The table lists the maximum gap near the Fermi level and maximum atomic spin moment of 12 point defects in crystals that contain sulfur. All values were calculated with HISS in the unnamed code. Relaxation of the structures was done earlier, with r2SCAN.

| crystal | crystal structure | defect | max. gap near the Fermi level (eV) | max. spin moment of an atom (μB) |
|---|---|---|---|---|
| Ga2SeS2 | I4_1md | Sn-doped, cell of 30 atoms | 1.35 | 0.2 |
| Cu2ZnSnS4 | I-4 | W-doped, cell of 32 atoms | 1.56 | 1.3 |
| Mg3Cd3Te2S4 | Pm | Mg vacancy (site 1 of 3), cell of 23 atoms | 1.81 | 0.5 |
| Zn2Cd2SeS3 | R3m | Cd vacancy (site 1 of 2), cell of 31 atoms | 2.19 | 0.4 |
| Mg2InCuS4 | I-42m | Bi-doped, cell of 32 atoms | 0.90 | 0.3 |
| BeS | zinc blende | Bi-doped, cell of 54 atoms | 2.22 | 0.2 |
| Ga2Ag2Te3S | C2 | As-doped, cell of 32 atoms | 0.84 | 0.3 |
| In5AgSe4S4 | P-42m | N-doped, cell of 28 atoms | 1.42 | 0.8 |
| Ga2S3 | Cc | Hg-doped, cell of 40 atoms | 2.22 | 0.5 |
| CuSbS2 | Pnma | Mn-doped, cell of 32 atoms | 1.60 | 4.4 |
| Cd4Te3S | Pmm2 | Sb-doped, cell of 32 atoms | 0.70 | 0.4 |
| Mg2InAgS4 | I-42m | 5% Bi | 1.44 | 0.3 |

Knowing the maximum atomic spin moment does not help to predict the maximum gap near the Fermi level in this set. Mean maximum gap near the Fermi level of the 3 crystals that contain tellurium: 1.12 eV. Mean maximum gap near the Fermi level of the others: 1.66 eV.